Defect formation energy and gap between filled and empty levels across point defects in crystals that contain selenium

What follows is a table of 8 point defects in crystals that contain selenium, each given with its defect formation energy and gap between filled and empty levels. None of these figures was measured: they come from calculations with PBEsol, carried out in GPAW 26.7.0.

| crystal | crystal structure | defect | defect formation energy (eV) | gap between filled and empty levels (eV) |
|---|---|---|---|---|
| Ga2CdSe4 | I-4 | Ga-on-Cd antisite, +3% biaxial strain in the (001) plane, cell of 35 atoms | 0.914 | 0.0 |
| GeSnSeS | R3m | Ge vacancy, cell of 27 atoms | 0.550 | 0.0 |
| SnPbSeS | R3m | S-on-Se antisite, cell of 28 atoms | −0.016 | 0.1 |
| SnSe | rock salt | Sn interstitial, cell of 33 atoms | 3.093 | 0.0 |
| LiAlCo4Se8 | F-43m | Li-on-Co antisite, cell of 28 atoms | 0.003 | 0.0 |
| Zn3Hg3Te5Se | P3m1 | H interstitial, cell of 37 atoms | 1.187 | 0.0 |
| Ge2SeS | Cm | S-on-Se antisite, cell of 36 atoms | −0.072 | 0.3 |
| InCuGeSe4 | I-4 | Cu-on-In antisite, cell of 35 atoms | 1.633 | 0.0 |

Where the defect formation energy is higher, the gap between filled and empty levels is generally smaller.

Each defect is neutral, and its energy is calculated for atoms exchanged with the pure elements.